The table lists 6 films with (100) faces that contain silicon with their surface energy and mean nearest-neighbour distance, all calculated with SevenNet-l3i5 in SevenNet 0.13.0.

| crystal | crystal structure | film | surface energy (J/m²) | mean nearest-neighbour distance (Å) |
|---|---|---|---|---|
| Pt2SiGe(100) | Pmn2_1 | 3.6 Å | 0.8 | 2.4305 |
| NbWSi4(100) | C2/m | 4.0 Å | 1.3 | 2.5937 |
| ZrCo2Si2(100) | I4/mmm | 7.4 Å | 2.1 | 2.3295 |
| TiMoSi2(100) | Pmn2_1 | 5.9 Å | 1.5 | 2.4951 |
| TiSiO4(100) | Pmn2_1 | 7.1 Å | 1.6 | 1.7431 |
| DyCoSi(100) | Pnma | 3.5 Å | 1.4 | 2.3404 |

The surface energy and the mean nearest-neighbour distance tend to run against each other. A higher surface energy usually comes with a smaller mean nearest-neighbour distance. One case against the tendency: NbWSi4(100) has a surface energy of 1.3 J/m² and Pt2SiGe(100) one of 0.8 J/m², but the mean nearest-neighbour distance of NbWSi4(100) (2.5937 Å) is larger than that of Pt2SiGe(100) (2.4305 Å).